The values in the table are computed ones: the minimum direct gaps of 16 crystals that contain chlorine, from PBE runs in Elk 10.4.9. We did not relax the structures with the same method. They had been relaxed with PBEsol before these calculations. The mean atomic mass is included for reference and is simply worked out from the formula of each crystal.

```json
[
  {"crystal": "Li2BrCl", "structure": "P3m1", "mean atomic mass (u)": 32, "minimum direct gap (eV)": 5.21},
  {"crystal": "Cs3BrCl2", "structure": "Immm", "mean atomic mass (u)": 92, "minimum direct gap (eV)": 4.64},
  {"crystal": "KTlCl2", "structure": "P-3m1", "mean atomic mass (u)": 79, "minimum direct gap (eV)": 3.69},
  {"crystal": "K2BrCl", "structure": "R-3m", "mean atomic mass (u)": 48, "minimum direct gap (eV)": 4.70},
  {"crystal": "Sr2NCl", "structure": "R-3m", "mean atomic mass (u)": 56, "minimum direct gap (eV)": 1.86},
  {"crystal": "Sc3C2Cl", "structure": "P-3m1", "mean atomic mass (u)": 32, "minimum direct gap (eV)": 0.43},
  {"crystal": "CaClF", "structure": "P4/nmm", "mean atomic mass (u)": 32, "minimum direct gap (eV)": 5.64},
  {"crystal": "Cs2BrCl", "structure": "P4/mmm", "mean atomic mass (u)": 95, "minimum direct gap (eV)": 4.87},
  {"crystal": "GaCuPCl", "structure": "I2_12_12_1", "mean atomic mass (u)": 50, "minimum direct gap (eV)": 0.94},
  {"crystal": "CsRbClF", "structure": "P4/mmm", "mean atomic mass (u)": 68, "minimum direct gap (eV)": 4.61},
  {"crystal": "PbClF", "structure": "P4/nmm", "mean atomic mass (u)": 87, "minimum direct gap (eV)": 3.51},
  {"crystal": "CuCl", "structure": "wurtzite", "mean atomic mass (u)": 49, "minimum direct gap (eV)": 0.70},
  {"crystal": "RbCl", "structure": "CsCl type", "mean atomic mass (u)": 60, "minimum direct gap (eV)": 5.24},
  {"crystal": "CsAgClF", "structure": "P4/mmm", "mean atomic mass (u)": 74, "minimum direct gap (eV)": 0.92},
  {"crystal": "CsGeCl3", "structure": "R3m", "mean atomic mass (u)": 62, "minimum direct gap (eV)": 1.30},
  {"crystal": "TlPbI2Cl", "structure": "P4/mmm", "mean atomic mass (u)": 140, "minimum direct gap (eV)": 1.15}
]
```

Taken side by side, the mean atomic mass and the minimum direct gap of these crystals scatter without a clear pattern.

Bear in mind that these calculations say nothing about whether every crystal here can be made, and some are known only on paper.